Below are 16 crystals that contain oxygen. Their band gaps were calculated with HSE06. The program was VASP. The atomic positions and cells had already been relaxed with r2SCAN. Note the difference between the columns. The mean atomic mass follows from the formula, not from the calculations.

```
crystal        structure  band gap (eV)  mean atomic mass (u)
HgO                  R3m           0.00                108.29
Ba2RuSnO6         P4/mmm           0.00                 59.04
Ca4Bi2O           I4/mmm           1.46                 84.90
Ti3SnPb2O9        P4/mmm           2.33                 54.71
TaVO4             I4_1md           2.76                 49.31
MgZn3O4               Pc           3.09                 35.56
Mg2Zn3O5            Imm2           3.13                 32.47
MgHfO3              P4mm           3.57                 50.16
Ba4ZrHf2TiO12     P4/mmm           3.88                 61.87
ZrHfTi2O8           Cmm2           3.90                 41.12
HfSiSn2O8           C2/m           4.27                 47.67
KLaZrSnO6        P-42_1m           4.57                 48.39
Li2TaNbO6             R3           5.04                 38.37
Sr2NbInO6          Fm-3m           5.25                 47.90
Sc3InO6               Pc           5.44                 34.57
SiO2                C2/c           7.61                 20.03
```

Crystals with a larger band gap mostly have a lower mean atomic mass. The tendency does not hold for Sr2NbInO6 and Mg2Zn3O5. The band gap of Sr2NbInO6 is 5.25 eV, that of Mg2Zn3O5 is 3.13 eV. The mean atomic mass of Sr2NbInO6 is 47.90 u, that of Mg2Zn3O5 is 32.47 u, so it is higher for Sr2NbInO6. KLaZrSnO6 and MgZn3O4 also depart from the tendency: KLaZrSnO6 has the larger band gap (4.57 eV against 3.09 eV), yet its mean atomic mass is higher (48.39 u against 35.56 u).